Calculated degree of spin polarisation near the Fermi level and maximum atomic spin moment of crystals that contain oxygen

Here we look at 9 crystals that contain oxygen. Their degree of spin polarisation near the Fermi level and maximum atomic spin moment, as listed below, are results of calculations with PBE+U, performed in VASP. Before these calculations were made, the structures were relaxed with PBEsol. Only the mean atomic mass is not a calculated quantity here, as it follows from the formula.

```
crystal             degree of spin polarisation (%)  mean atomic mass (u)  max. spin moment of an atom (μB)
ZnCoPb2O4 (P4/mmm)                             8.99                  75.3                              2.61
Fe2SeO (R-3m)                                 58.97                  51.7                              3.54
Mn2SeO (R-3m)                                  2.53                  51.2                              4.54
Cr2SeO (R-3m)                                 99.99                  49.7                              3.86
TiIn3O6 (R3)                                  73.41                  48.8                              0.48
LaYCo2O6 (P-3m1)                              45.07                  44.2                              3.04
CaCoO2 (P4/mmm)                               66.94                  32.8                              2.27
VO2 (rutile)                                 100.00                  27.6                              1.18
TiVO4 (Cmmm)                                 100.00                  27.1                              1.07
```

Compare Cr2SeO with TiVO4. With a degree of spin polarisation near the Fermi level of 99.99 % and 100.00 % respectively, they are very close in this respect, whereas the mean atomic mass is 49.7 u for Cr2SeO and 27.1 u for TiVO4. Broadly speaking, the mean atomic mass decreases as the degree of spin polarisation near the Fermi level increases in this set, so that a higher degree of spin polarisation near the Fermi level generally means a lower mean atomic mass.

The trend does not hold for Cr2SeO and LaYCo2O6. Although the degree of spin polarisation near the Fermi level of Cr2SeO is higher (99.99 % compared with 45.07 %), its mean atomic mass of 49.7 u is higher than the 44.2 u of LaYCo2O6. It is useful to divide the table into two groups. For the 3 crystals that contain cobalt, the mean degree of spin polarisation near the Fermi level is 40.33 %. For the other crystals it is 72.48 %.